Computed c-axis thermal expansion coefficient at 300 K and birefringence for a set of crystals of space group P3m1

Using PBEsol as implemented in VASP, we computed the c-axis thermal expansion coefficient at 300 K and birefringence of 12 crystals of space group P3m1, and the table shows them side by side.

| crystal | c-axis thermal expansion coefficient at 300 K (×10⁻⁶/K) | birefringence, extraordinary less ordinary index |
|---|---|---|
| YAlN2 | −0.88 | −0.14 |
| ScAlInN3 | 9.08 | −0.01 |
| GaAlN2 | 3.15 | 0.04 |
| ZnBeS2 | 4.93 | 0.06 |
| Zn2BeS3 | 5.50 | 0.02 |
| Al3AsP2 | 3.19 | 0.00 |
| Al2AsP | 2.85 | 0.00 |
| MgBeSe2 | 0.31 | 0.02 |
| Mg2TeS | −2.81 | 0.03 |
| ScAlGaN3 | 9.51 | −0.06 |
| Al2GaP3 | 3.41 | −0.02 |
| AlGa2N3 | 3.64 | −0.01 |

No clear link between c-axis thermal expansion coefficient at 300 K and birefringence emerges from these rows.